The table below lists the Young's modulus, Poisson's ratio and volume per atom of 11 crystals of three elements, all calculated with r2SCAN in the unnamed plane-wave code.

\begin{tabular}{lrrrr}
\hline
crystal & structure & Young's modulus (GPa) & Poisson's ratio & volume per atom (Å³) \\
\hline
PbSnS2 & P4/mmm & 80.76 & 0.2692 & 25.7 \\
In3AsP2 & P3m1 & 83.29 & 0.2851 & 26.6 \\
Th4As3P & Im-3m & 98.66 & 0.3409 & 23.9 \\
ThNCl & P4/nmm & 115.16 & 0.2844 & 19.5 \\
PNO & I2\_12\_12\_1 & 132.60 & 0.1164 & 12.4 \\
Co2Ni4Pt3 & C2/m & 256.64 & 0.3133 & 12.4 \\
Si3Ge3N8 & C2 & 343.93 & 0.2633 & 10.4 \\
TiCo6W & P-6m2 & 368.21 & 0.2766 & 11.2 \\
ZrV2C3 & I4/mmm & 439.55 & 0.2163 & 10.4 \\
ScTiN2 & P4/mmm & 456.66 & 0.1965 & 10.3 \\
Ta3VC4 & Cmmm & 555.22 & 0.2144 & 10.6 \\
\hline
\end{tabular}

As a general pattern, the volume per atom tends to be smaller where the Young's modulus is higher. Some crystals may not follow it. Not every pair follows it. Compare Ta3VC4 and Si3Ge3N8: the Young's modulus of Ta3VC4 is 555.22 GPa, that of Si3Ge3N8 is 343.93 GPa, but for the volume per atom we find 10.6 Å³ for Ta3VC4 and 10.4 Å³ for Si3Ge3N8, so the volume per atom of Ta3VC4 is larger. Here is another way to group the data. Taking only the 3 crystals that contain phosphorus, the mean Young's modulus is 104.85 GPa. All the others give 327.02 GPa.